What follows is a table of 14 films with (11-20) faces with their mean nearest-neighbour distance and surface energy, each value calculated with PET-OMat-S in UPET.

| crystal | crystal structure | film | mean nearest-neighbour distance (Å) | surface energy (J/m²) |
|---|---|---|---|---|
| YNbN2(11-20) | P6_3/mmc | 4.7 Å | 2.089 | 2.0 |
| VGaC2(11-20) | R3m | 6.6 Å | 1.879 | 1.7 |
| InAg(11-20) | WC type | 4.9 Å | 2.842 | 0.5 |
| CdZnS2(11-20) | R3m | 7.9 Å | 2.362 | 0.3 |
| CaMgSi2Ge2(11-20) | R3m | 7.7 Å | 2.572 | 0.8 |
| Co2Rh(11-20) | CdI2 type | 3.9 Å | 2.399 | 2.3 |
| Na2MnN2(11-20) | P-3m1 | 4.5 Å | 1.994 | 0.2 |
| NaYbS2(11-20) | R-3m | 7.7 Å | 2.632 | 0.8 |
| NiCuRu2(11-20) | R-3m | 3.9 Å | 2.455 | 2.4 |
| AgPt(11-20) | WC type | 5.6 Å | 2.729 | 1.4 |
| Ni2PtSi4(11-20) | R-3m | 5.5 Å | 2.306 | 1.4 |
| MgZn3CdS5(11-20) | R3m | 5.8 Å | 2.334 | 0.4 |
| Ga3AsP2(11-20) | P3m1 | 5.8 Å | 2.382 | 0.7 |
| Al3GaSb3As(11-20) | R3m | 4.3 Å | 2.561 | 0.4 |

I looked for a link between the mean nearest-neighbour distance and the surface energy, but within this table there is none that stands out. Although the mean nearest-neighbour distance of Ni2PtSi4(11-20) (2.306 Å) is close to that of MgZn3CdS5(11-20) (2.334 Å), the two crystals are quite far apart in surface energy, with 1.4 J/m² against 0.4 J/m². No crystal in the table has a mean nearest-neighbour distance above that of InAg(11-20), which is 2.842 Å, or below that of VGaC2(11-20), which is 1.879 Å.